# Computed volume per atom, Fermi velocity, basal-plane product of resistivity and mean free path and density across crystals that contain silver

Calculations with PBE in VASP give the volume per atom, Fermi velocity, basal-plane product of resistivity and mean free path and density shown here. The set holds 10 crystals that contain silver.

```
crystal            volume per atom (Å³)  mean Fermi velocity (×10⁵ m/s)  basal-plane product of resistivity and mean free path (×10⁻¹⁶ Ω m²)  density (g/cm³)
TiAl2Ag (P3m1)                     16.8                           2.314                                                                10.10            5.180
CuAgPtIr (P3m1)                    15.0                           3.039                                                                 6.90           15.446
TiAl2Ag (P-6m2)                    16.6                           3.698                                                                13.05            5.234
Co2AgRh (P3m1)                     13.6                           3.732                                                                 6.96           10.068
Ta2Ag (CdI2 type)                  18.3                           4.809                                                                16.08           14.246
ZrAg (P4/nmm)                      20.3                           4.819                                                                12.13            8.144
LuAg2 (I4/mmm)                     20.7                           6.583                                                                15.86           10.445
Ag2Pt (I4/mmm)                     16.9                           8.082                                                                 7.93           13.489
Cu2AgSn (P-6m2)                    18.4                           8.696                                                                 8.22            7.963
InAg2Au (P3m1)                     19.4                          11.063                                                                12.05           11.263
```

The highest Fermi velocity belongs to InAg2Au (11.063 ×10⁵ m/s). The lowest Fermi velocity belongs to TiAl2Ag (P3m1) (2.314 ×10⁵ m/s). There is a tendency here. Crystals with a larger volume per atom mostly show a higher Fermi velocity too. Not every crystal fits. TiAl2Ag (P3m1) has a larger volume per atom than Co2AgRh (16.8 Å³ against 13.6 Å³), but a lower Fermi velocity (2.314 ×10⁵ m/s against 3.732 ×10⁵ m/s). Ta2Ag and Cu2AgSn have nearly the same volume per atom, 18.3 Å³ and 18.4 Å³. Their Fermi velocity differs clearly: 4.809 ×10⁵ m/s against 8.696 ×10⁵ m/s.